The table lists the formation energy and net spin moment per atom of 10 crystals that contain strontium, calculated with PBE+U in VASP. The mean atomic mass is given by the composition alone and requires no calculation of the crystal.

| crystal | structure | mean atomic mass (u) | formation energy (eV/atom) | net moment per atom (μB) |
|---|---|---|---|---|
| Ba2SrNi2O6 | I4/mmm | 52.33 | -2.140 | 0.2 |
| SrCr4O7 | C2/c | 33.97 | -2.211 | 1.0 |
| Sr3CrIr2O9 | Cmcm | 56.22 | -2.229 | 0.2 |
| SrVMn2O6 | C2/m | 34.44 | -2.379 | 0.9 |
| Sr3CrCoO6 | R-3c | 42.71 | -2.579 | 0.3 |
| Sr2LaMn3O9 | C2/m | 41.53 | -2.675 | 0.7 |
| SrVBO5 | P3_121 | 28.67 | -2.880 | 0.0 |
| BaSr3V4O12 | P4/mmm | 39.80 | -2.884 | 0.0 |
| SrCrSi2O7 | Cmcm | 27.98 | -2.936 | 0.0 |
| Sr3VBO7 | P6_3mc | 36.38 | -3.012 | 0.0 |

Where the net spin moment per atom is larger, the formation energy is usually higher too. One departure from the trend concerns SrVMn2O6 and Ba2SrNi2O6. The net spin moment per atom is 0.9 μB for SrVMn2O6 and 0.2 μB for Ba2SrNi2O6, while the formation energy is -2.379 eV/atom and -2.140 eV/atom respectively, so the formation energy of SrVMn2O6 is lower. Sr2LaMn3O9 is a further exception when compared with Sr3CrIr2O9. Its net spin moment per atom is larger, 0.7 μB versus 0.2 μB, but its formation energy is lower, -2.675 eV/atom versus -2.229 eV/atom. These calculations do not show whether every crystal listed can actually be made. Some are known only on paper.